I ran 13 point defects in crystals that contain aluminium through UPET at the PET-OMAD-S level. The table gives their distance to the site's neighbours and change in volume per atom.

```
crystal      crystal structure                      defect  mean distance to neighbours (Å)  change in volume (%)
TiAl5Ru6                  Cmmm  Cd-doped, cell of 36 atoms                            2.663                 1.250
MnAl12                    Im-3  Cd-doped, cell of 26 atoms                            2.833                 1.372
Li3Al2                    R-3m                      25% Zn                            2.885                -2.436
AlCuO2                    R-3m  Hg-doped, cell of 28 atoms                            2.109                 2.426
Hf5Al2C3                  R-3m  Cd-doped, cell of 30 atoms                            3.152                 0.704
Al2Ga3InN6                  Cm                    11.1% Ge                            1.897                -0.077
Al2NiCu                 P4/mmm                    12.5% Pt                            2.562                 1.601
Al2CuAg                    R3m                    11.1% Au                            2.796                 0.981
Ti3Nb3Al2C4              P-3m1                    11.1% Sc                            2.219                 0.885
Al12W                     Im-3  Ta-doped, cell of 52 atoms                            2.740                 0.669
Sc5Al2N7                  R-3m                     14.3% O                            2.240                 0.113
Sc3AlN4                   Cmmm                     6.25% C                            2.190                 0.932
TaAl3                   I4/mmm                     3.7% Zn                            2.800                -0.157
```

In this set, change in volume per atom and distance to the site's neighbours look unrelated. I split the table. The 3 crystals that contain nitrogen average 2.109 Å in distance to the site's neighbours. The remaining ones average 2.676 Å. The largest distance to the site's neighbours in the table belongs to Cd-doped Hf5Al2C3 (3.152 Å). The smallest belongs to Al2Ga3InN6 with 11.1% Ge (1.897 Å).